Each of the 18 films with (100) faces in the table was calculated with revTPSS in VASP, and the columns give the resulting minimum direct gap and ionisation energy. The crystal structures were relaxed beforehand with a different method, r2SCAN.

| crystal | crystal structure | film | minimum direct gap (eV) | ionisation energy (eV) |
|---|---|---|---|---|
| SiO2(100) | rutile | 8.4 Å | 5.0 | 8.654 |
| SnO2(100) | rutile | 12.1 Å | 1.7 | 8.029 |
| GeSnO4(100) | P-42_1m | 9.2 Å | 1.9 | 7.949 |
| HfSiO4(100) | P-42_1m | 9.0 Å | 4.8 | 7.372 |
| Al2O3(100) | C2/m | 11.5 Å | 4.8 | 6.886 |
| Cd2SeS(100) | Pmn2_1 | 4.3 Å | 2.2 | 5.889 |
| ZrO2(100) | P4_2/nmc | 7.2 Å | 3.7 | 5.845 |
| CdHgS2(100) | Pmn2_1 | 12.7 Å | 1.2 | 5.728 |
| BPS4(100) | I-4 | 13.2 Å | 2.5 | 5.643 |
| CsCSN(100) | Pnma | 11.9 Å | 4.5 | 5.584 |
| In3As2P(100) | I-4m2 | 8.5 Å | 1.1 | 4.992 |
| AlGa4Sb5(100) | Imm2 | 4.3 Å | 1.3 | 4.913 |
| GaIn2SbAs2(100) | Imm2 | 8.6 Å | 1.1 | 4.878 |
| Al4GaSb5(100) | Imm2 | 8.7 Å | 0.8 | 4.864 |
| YOF(100) | P4/nmm | 9.5 Å | 4.3 | 4.814 |
| AlGa2Sb2As(100) | Imm2 | 8.6 Å | 0.6 | 4.699 |
| Pb5SeS4(100) | C2/m | 6.2 Å | 0.9 | 4.670 |
| SnPb2Te2Se(100) | Imm2 | 8.9 Å | 0.6 | 4.394 |

As a tendency, the ionisation energy grows with the minimum direct gap across these crystals. Compare YOF(100) and CdHgS2(100): the minimum direct gap is 4.3 eV for YOF(100) and 1.2 eV for CdHgS2(100), yet the ionisation energy of YOF(100), 4.814 eV, is lower than that of CdHgS2(100), 5.728 eV. Averaged over the 7 crystals that contain oxygen, the minimum direct gap is 3.7 eV, compared with 1.5 eV for the rest.